Point defects in crystals that contain tin: change in volume per atom and distance to the site's neighbours

Calculated values (PBEsol, the unnamed code) of the change in volume per atom and distance to the site's neighbours for 15 point defects in crystals that contain tin follow.

```
crystal,crystal structure,defect,change in volume (%),mean distance to neighbours (Å)
Si13Sn,R3,"B-doped, cell of 28 atoms",-3.16,2.11
Ge5Sn3,Pm,16.7% Ga,-3.01,2.48
Rh2Sn,Pnma,"Al-doped, cell of 24 atoms",-1.62,2.66
Si9Sn,R3m,"As-doped, cell of 40 atoms",-1.32,2.42
InNi3Sn2,P6/mmm,"Ga-doped, cell of 36 atoms",-0.82,2.54
SnTe,rock salt,6.25% S,-0.79,3.03
Ba3SnO,Pm-3m,"Si-doped, cell of 35 atoms",-0.75,3.76
BeSnAs2,I-42d,25% In,-0.38,2.62
NiCuPd4Sn2,Pmmm,12.5% Pt,0.25,2.76
Si3GeSn4,R3m,"Al-doped, +1% biaxial strain in the (0001) plane, cell of 32 atoms",0.57,2.53
Cu2ZnSnS4,I-42m,"Ca-doped, cell of 32 atoms",1.13,2.62
NiCuAgSn,Pm,12.5% In,1.75,2.85
ZnSnAs2,I-42d,"In-doped, cell of 32 atoms",2.41,2.63
Mn3SnC,Pm-3m,"Cl-doped, cell of 35 atoms",2.57,2.06
Si4Ge3Sn4C5,Pm,10% P,4.16,2.34
```

In this table, distance to the site's neighbours and change in volume per atom show no clear relation. The distance to the site's neighbours hardly separates Al-doped Rh2Sn (2.66 Å) from In-doped ZnSnAs2 (2.63 Å). Their change in volume per atom does: -1.62 % against 2.41 %. Change in volume per atom ranges from -3.16 % for B-doped Si13Sn to 4.16 % for Si4Ge3Sn4C5 with 10% P.